## Crystals that contain gallium: mean nearest-neighbour distance and band gap

The mean nearest-neighbour distance and band gap in the following table were computed in GPAW 26.7.0 with MS2, for 15 crystals that contain gallium. The mean atomic mass is given by the formula alone, so it is not a calculated result.

| crystal | structure | mean nearest-neighbour distance (Å) | band gap (eV) | mean atomic mass (u) |
|---|---|---|---|---|
| MnGa4 | Im-3m | 2.400 | 0.000 | 66.77 |
| GaInSb2 | R3m | 2.689 | 0.000 | 107.02 |
| LiGa2Pd | Heusler | 2.634 | 0.000 | 63.20 |
| Ga3SbAs2 | P3m1 | 2.489 | 0.000 | 80.13 |
| Li2GaPt | F-43m | 2.599 | 0.000 | 69.67 |
| Ga2RhRu | Heusler | 2.592 | 0.000 | 85.86 |
| ScGaPd2 | Heusler | 2.736 | 0.000 | 81.88 |
| LiGa2Ru | Heusler | 2.595 | 0.000 | 61.86 |
| Ga2InAsP2 | P3m1 | 2.437 | 0.611 | 65.19 |
| GaBAs2 | P-4m2 | 2.213 | 0.623 | 57.59 |
| GaN | rock salt | 2.119 | 0.749 | 41.87 |
| Ga3AlN4 | Pm-3m | 2.100 | 1.048 | 36.52 |
| AlGaIn2As2P2 | Fmm2 | 2.455 | 1.153 | 67.27 |
| GaAl3As4 | P-43m | 2.460 | 1.538 | 56.29 |
| Al2GaAsP2 | Imm2 | 2.385 | 1.756 | 43.43 |

ScGaPd2 has the largest mean nearest-neighbour distance in the table, 2.736 Å, and Ga3AlN4 the smallest, 2.100 Å. On the whole, the mean nearest-neighbour distance tends to be larger where the mean atomic mass is higher.

This does not hold for Ga3SbAs2 and LiGa2Pd. Although Ga3SbAs2 has a higher mean atomic mass, 80.13 u against 63.20 u, its mean nearest-neighbour distance of 2.489 Å is smaller than the 2.634 Å of LiGa2Pd. AlGaIn2As2P2 and LiGa2Ru go against the tendency as well: AlGaIn2As2P2 has the higher mean atomic mass (67.27 u against 61.86 u), yet its mean nearest-neighbour distance of 2.455 Å is smaller than the 2.595 Å of LiGa2Ru.